### Table of films that contain cobalt with density of states near the Fermi level and maximum atomic spin moment

This table covers 14 films that contain cobalt. For each crystal it gives the density of states near the Fermi level and maximum atomic spin moment. The values come from calculations with r2SCAN in VASP. Structure relaxation was done separately, with PBEsol.

```
crystal       crystal structure                     film  DOS within 0.2 eV of the Fermi level (states/eV per atom)  max. spin moment of an atom (μB)
Co2Ni(110)               I4/mmm                    3.4 Å                                                        0.8                             1.976
Mn2CoPd(110)             P4/mmm                    6.2 Å                                                        0.5                             3.974
Co3Ru(0001)            P6_3/mmc                    4.0 Å                                                        0.9                             1.914
Mn2CoGe(110)              F-43m                    8.0 Å                                                        0.5                             3.729
AlCo(10-10)                R-3m                    5.4 Å                                                        0.4                             1.652
Co3Pd(100)                 Imm2                    5.1 Å                                                        0.9                             2.115
CoCu(100)                  C2/m                    8.1 Å                                                        0.6                             1.878
MnCoP(010)                 Pnma                    6.8 Å                                                        0.6                             3.577
CoNi2(0001)                   –  12 Å, Co at the surface                                                        1.3                             1.973
CoPd(100)                  Pmmn                    7.9 Å                                                        0.9                             2.222
TaCo3(0001)                R-3m                   16.4 Å                                                        0.5                             1.352
Co2C(100)                  Pnnm                    4.3 Å                                                        0.4                             1.295
ZrGaCo2(110)            Heusler                    4.2 Å                                                        0.7                             0.837
Fe2CoNi(110)               Pmmm                    8.1 Å                                                        0.9                             2.992
```

For these crystals, knowing the density of states near the Fermi level does not help to guess the maximum atomic spin moment. No crystal in the table has a maximum atomic spin moment above that of Mn2CoPd(110), which is 3.974 μB. No crystal has one below that of ZrGaCo2(110), which is 0.837 μB. 3 crystals in the table contain manganese. Their mean maximum atomic spin moment is 3.760 μB. The mean for the others is 1.837 μB.